Lattice parameter c, volume per atom and band gap were calculated for 7 crystals of space group Pm that contain oxygen with optB88-vdW in SIESTA and are collected below. Mean atomic mass is not a calculated result. It follows from the formula.

| crystal | c (Å) | volume per atom (Å³) | band gap (eV) | mean atomic mass (u) |
|---|---|---|---|---|
| Zn2CdCuO4 | 5.54 | 12.822 | 0.000 | 46.3 |
| Zn2CdGeO4 | 6.13 | 13.214 | 1.780 | 47.5 |
| KLaHfTiO6 | 8.08 | 13.116 | 2.198 | 50.0 |
| Zn2CdSnO4 | 6.08 | 13.927 | 1.151 | 53.2 |
| Ba2Sc4ZrHfO12 | 5.71 | 12.851 | 3.345 | 45.8 |
| MgZn2CdO4 | 5.88 | 13.188 | 0.914 | 41.4 |
| Pb2SeSO6 | 6.59 | 15.784 | 2.785 | 62.1 |

Where the lattice parameter c is larger, the mean atomic mass is mostly higher too. Exception: MgZn2CdO4 has the larger lattice parameter c (5.88 Å vs 5.54 Å for Zn2CdCuO4), but its mean atomic mass is lower (41.4 u vs 46.3 u). Mean lattice parameter c: 5.91 Å for the 4 crystals that contain cadmium, 6.79 Å for the others. The largest lattice parameter c belongs to KLaHfTiO6 (8.08 Å) and the smallest to Zn2CdCuO4 (5.54 Å).